## Crystals of two elements: band gaps

Collected here are 18 crystals of two elements together with their band gaps, as calculated in GPAW with WC+SOC. All structures had been relaxed with PBEsol before the properties were calculated with a different method. The mean atomic mass in the table is not a result of the calculations but follows directly from the formula.

```
crystal	mean atomic mass (u)	band gap (eV)
BN (wurtzite)	12.4	5.01
SiC (zinc blende)	20.0	1.27
AlN (wurtzite)	20.5	4.13
ScN (P6_3/mmc)	29.5	0.35
TiC (zinc blende)	29.9	0.34
GaN (wurtzite)	41.9	1.99
Li2Te (antifluorite)	47.2	2.01
GaP (R-3m)	50.3	0.64
SiGe (zinc blende)	50.4	0.40
RuS2 (rutile)	55.1	0.00
SnC (zinc blende)	65.4	0.73
RuSe2 (rutile)	86.3	0.00
HfC (rock salt)	95.3	0.00
AgPd3 (Cu3Au type)	106.8	0.00
AgPd (P4/mmm)	107.1	0.00
Ag3Pd (Cu3Au type)	107.5	0.00
TaGe (zinc blende)	126.8	0.00
Pt2Ge (P6_3/mmc)	154.3	0.00
```

Along the series BN 5.01 eV, AlN 4.13 eV, GaN 1.99 eV, in which a single element moves down its group, the band gap falls at each step. Crystals with a higher mean atomic mass tend to have a smaller band gap. One exception is SnC, which has a higher mean atomic mass than TiC (65.4 u against 29.9 u) but a larger band gap (0.73 eV against 0.34 eV).